The table lists the elastic constant C13, effective electron mass, Young's modulus and elastic constant C12 of 7 crystals that contain silver, calculated with PBEsol in the unnamed plane-wave code.

| crystal | C13 (GPa) | electron mass (mₑ) | Young's modulus (GPa) | C12 (GPa) |
|---|---|---|---|---|
| ScAgSe2 (I-42d) | 53.52 | 0.95 | 19.22 | 49.6 |
| Al2CuAgS4 (I-4) | 71.41 | 0.20 | 75.52 | 69.9 |
| CuAgCl2 (P3m1) | 47.82 | 0.18 | 16.45 | 37.2 |
| LaAg2BiSe2O2 (P4mm) | 55.39 | 0.17 | 83.79 | 65.3 |
| MgAg2SnS4 (I-42m) | 54.34 | 0.11 | 41.58 | 56.1 |
| LiIn2AgSe4 (I-4) | 36.34 | 0.11 | 36.85 | 35.1 |
| Zn2AlAgSe4 (I-42m) | 54.19 | 0.10 | 62.87 | 53.5 |

Where the elastic constant C13 is higher, the Young's modulus tends to be higher as well. An exception: ScAgSe2 has a higher elastic constant C13 than LiIn2AgSe4 (53.52 GPa against 36.34 GPa), and still its Young's modulus of 19.22 GPa is lower than that of LiIn2AgSe4, 36.85 GPa.